For 12 crystals of space group P4/mmm, the band gaps were calculated with r2SCAN in GPAW 26.7.0. The values are given below. Relaxation of the structures had been done with PBEsol in advance. The mean atomic mass requires no calculation beyond the formula.

| crystal | mean atomic mass (u) | band gap (eV) |
|---|---|---|
| K2PtCl4 | 59.3 | 2.21 |
| CoNi | 58.8 | 0.00 |
| Sc2BiClO4 | 49.8 | 2.53 |
| Sr2TiSnO6 | 43.8 | 2.39 |
| InTlBi2 | 184.3 | 0.00 |
| Ca2TiSnO6 | 34.3 | 2.31 |
| NbO2F | 36.0 | 1.39 |
| Ba2TiSnO6 | 53.7 | 2.27 |
| AgBi | 158.4 | 0.00 |
| Pb2TeSe | 155.2 | 0.23 |
| NbRu2Mo | 97.7 | 0.00 |
| YHF2 | 32.0 | 4.65 |

No steady trend in the band gap is found along Ca2TiSnO6 2.31 eV, Sr2TiSnO6 2.39 eV, Ba2TiSnO6 2.27 eV, although only one element changes, down its group. A larger band gap tends to go with a lower mean atomic mass, though not in every case. Against the tendency, the mean atomic mass of Pb2TeSe is higher than that of CoNi (155.2 u against 58.8 u), although Pb2TeSe has the larger band gap (0.23 eV against 0.00 eV). An exception is also observed between Sc2BiClO4 and Ca2TiSnO6. With band gap values of 2.53 eV and 2.31 eV, the larger band gap belongs to Sc2BiClO4. However, the mean atomic mass of Sc2BiClO4 (49.8 u) is higher than that of Ca2TiSnO6 (34.3 u).

Whether each of these crystals can actually be made is not established by such calculations, and some are known only on paper.